**Table of formation energy, density and mean nearest-neighbour distance for a set of crystals that contain gallium**

The table below lists the formation energy, density and mean nearest-neighbour distance of 12 crystals that contain gallium, all calculated with PET-MAD-S 1.6 in UPET.

\begin{tabular}{lrrrr}
\hline
crystal & structure & formation energy (eV/atom) & density (g/cm³) & mean nearest-neighbour distance (Å) \\
\hline
GaIn3S4 & I-42m & -0.635 & 4.57 & 2.5464 \\
Al2Ga4In6As9N3 & P3m1 & -0.203 & 5.40 & 2.3575 \\
Al2GaInSb4 & Cm & -0.238 & 4.91 & 2.6813 \\
GaIn2SbAs2 & I4mm & -0.009 & 6.71 & 2.7216 \\
GaInSbAs & Cm & -0.266 & 5.51 & 2.5657 \\
Al2Ga3As2P3 & Imm2 & -0.559 & 3.94 & 2.3895 \\
GaIn5P6 & P3m1 & -0.372 & 4.63 & 2.5044 \\
Sc4GaN5 & R3m & -1.599 & 3.84 & 2.0531 \\
Ga6In2As5N3 & Pm & -0.218 & 5.84 & 2.1594 \\
AlGaInAs3 & C222\_1 & -0.463 & 4.90 & 2.4934 \\
AlGaW2B2 & C2/m & -0.256 & 11.70 & 2.1622 \\
Ga2PN & Cm & -0.405 & 4.97 & 2.0634 \\
\hline
\end{tabular}

Among these crystals, GaIn2SbAs2 has the highest formation energy, at −0.009 eV/atom, while Sc4GaN5 has the lowest formation energy, at −1.599 eV/atom. The formation energy and the density follow each other fairly well. A higher formation energy usually means a higher density. An exception to this trend shows up with Al2Ga4In6As9N3 and AlGaW2B2. Although Al2Ga4In6As9N3 has the higher formation energy of the two (−0.203 eV/atom against −0.256 eV/atom), its density is lower, at 5.40 g/cm³ against 11.70 g/cm³. The 8 crystals that contain indium have a mean formation energy of −0.300 eV/atom, compared with −0.705 eV/atom for the rest. Calculations like these don't tell us whether all of these crystals can actually be made, and some of them exist only on paper.